Computed mean nearest-neighbour distance and surface energy for a set of films with (110) faces

This section reports the mean nearest-neighbour distance and surface energy of 18 films with (110) faces. The values were calculated with MACE, using MACE-MPA-0.

| crystal | crystal structure | film | mean nearest-neighbour distance (Å) | surface energy (J/m²) |
|---|---|---|---|---|
| BeCo2Si(110) | Heusler | 9.4 Å | 2.278 | 2.16 |
| TiCuRuW(110) | P4mm | 6.6 Å | 2.534 | 2.08 |
| Mn2AlCo(110) | F-43m | 8.0 Å | 2.411 | 2.02 |
| NiCu(110) | C2/m | 4.7 Å | 2.390 | 2.00 |
| FeSi(110) | CsCl type | 17.4 Å | 2.363 | 1.73 |
| HfNiSn(110) | half-Heusler | 8.6 Å | 2.604 | 1.65 |
| AlPd(110) | P2_13 | 13.7 Å | 2.560 | 1.58 |
| VFeSb(110) | half-Heusler | 4.1 Å | 2.372 | 1.37 |
| Al2CoAg(110) | P4/mmm | 6.1 Å | 2.521 | 1.34 |
| Ba2YTaO6(110) | Fm-3m | 6.0 Å | 2.131 | 1.22 |
| CoCu2(110) | fluorite | 7.8 Å | 2.427 | 0.94 |
| Li2GaRh(110) | F-43m | 8.4 Å | 2.522 | 0.92 |
| SnSiO4(110) | I4_1/amd | 4.6 Å | 1.744 | 0.92 |
| ZnAlPd(110) | half-Heusler | 4.1 Å | 2.493 | 0.87 |
| Li2LuMg(110) | Heusler | 12.5 Å | 2.999 | 0.72 |
| NbGaO4(110) | C2/m | 3.6 Å | 1.901 | 0.63 |
| Ni3Se4(110) | C2/m | 10.4 Å | 2.345 | 0.43 |
| Pb6SeS5(110) | P2/m | 3.7 Å | 2.657 | 0.37 |

Within this set, the mean nearest-neighbour distance cannot be inferred from the surface energy in any clear way. Of the crystals listed, Li2LuMg(110) has the largest mean nearest-neighbour distance, 2.999 Å, and SnSiO4(110) has the smallest mean nearest-neighbour distance, 1.744 Å.